### The work function, net spin moment per atom and density of states near the Fermi level of films that contain manganese from calculations

The table lists the work function, net spin moment per atom and density of states near the Fermi level of 9 films that contain manganese. We calculate all values with PBE in SIESTA. We first relax all structures with PBEsol and then carry out the calculations on them.

\begin{tabular}{lrrrrr}
\hline
crystal & crystal structure & film & work function (eV) & net moment per atom (μB) & DOS within 0.2 eV of the Fermi level (states/eV per atom) \\
\hline
MnCoS2(10-10) & P-3m1 & 5.7 Å & 4.96 & 0.345 & 0.700 \\
ScMnNi2P2(010) & Pmc2\_1 & 20.6 Å & 2.71 & 0.534 & 0.610 \\
MnGe(001) & P2\_13 & 9.4 Å & 4.16 & 1.070 & 0.682 \\
MnNi2Sn(110) & Heusler & 6.3 Å & 4.24 & 1.119 & 0.583 \\
LaMn2Ge2(101) & I4/mmm & 3.8 Å & 4.37 & 1.270 & 0.853 \\
Mn2Cu3(100) & C2/m & 11.0 Å & 3.73 & 1.449 & 0.776 \\
Mn2Ni3Pd(100) & – & 8 Å, Mn at the surface & 3.28 & 1.726 & 0.864 \\
Mn2CoNi(110) & P4/mmm & 8.1 Å & 4.42 & 2.079 & 1.089 \\
Mn2CoO3(001) & Immm & 4.5 Å & 3.43 & 2.089 & 0.706 \\
\hline
\end{tabular}

Crystals with a larger net spin moment per atom tend to have a higher density of states near the Fermi level as well. Compared with MnCoS2(10-10), MnNi2Sn(110) goes against the trend. It has a larger net spin moment per atom, 1.119 μB instead of 0.345 μB, and still its density of states near the Fermi level of 0.583 states/eV per atom is lower than the 0.700 states/eV per atom of MnCoS2(10-10). Mn2CoO3(001) has the largest net spin moment per atom in the table (2.089 μB), and MnCoS2(10-10) has the smallest net spin moment per atom (0.345 μB). Mn2CoNi(110) and Mn2CoO3(001) have nearly the same net spin moment per atom (2.079 μB and 2.089 μB), but their densities of states near the Fermi level differ clearly (1.089 states/eV per atom and 0.706 states/eV per atom).